### Table of band gap, ionisation energy and electron affinity for sheets that contain bromine

Below, the band gap, ionisation energy and electron affinity are listed for 9 sheets that contain bromine. These values were obtained from calculations with HSE06 in VASP 6.6.1. The calculations were done on structures that had previously been relaxed with rev-vdW-DF2.

\begin{tabular}{lrrrr}
\hline
crystal & form & band gap (eV) & ionisation energy (eV) & electron affinity (eV) \\
\hline
MnZnBr4 & 2 layers & 3.70 & 7.23 & 3.5 \\
CdBr2 & parallel, Br over Br & 4.33 & 8.04 & 3.7 \\
GePbPBr & single layer & 1.23 & 5.52 & 4.3 \\
Sn2AsBr & single layer & 0.98 & 5.43 & 4.4 \\
CrBr3 & 2 layers & 2.96 & 7.46 & 4.5 \\
CoNiBr4 & 2 layers & 2.69 & 7.24 & 4.6 \\
VBr3 & 2 layers & 2.25 & 7.28 & 5.0 \\
CrSBr & 2 layers & 1.83 & 6.93 & 5.1 \\
FeBr3 & 2 layers & 2.09 & 7.48 & 5.4 \\
\hline
\end{tabular}

The ionisation energy ranges from 5.43 eV for Sn2AsBr to 8.04 eV for CdBr2. The band gap and the ionisation energy broadly rise together: the crystals with a larger band gap mostly have a higher ionisation energy. An exception is seen with MnZnBr4 and FeBr3: MnZnBr4 has the larger band gap (3.70 eV against 2.09 eV), yet its ionisation energy (7.23 eV) is lower than that of FeBr3 (7.48 eV).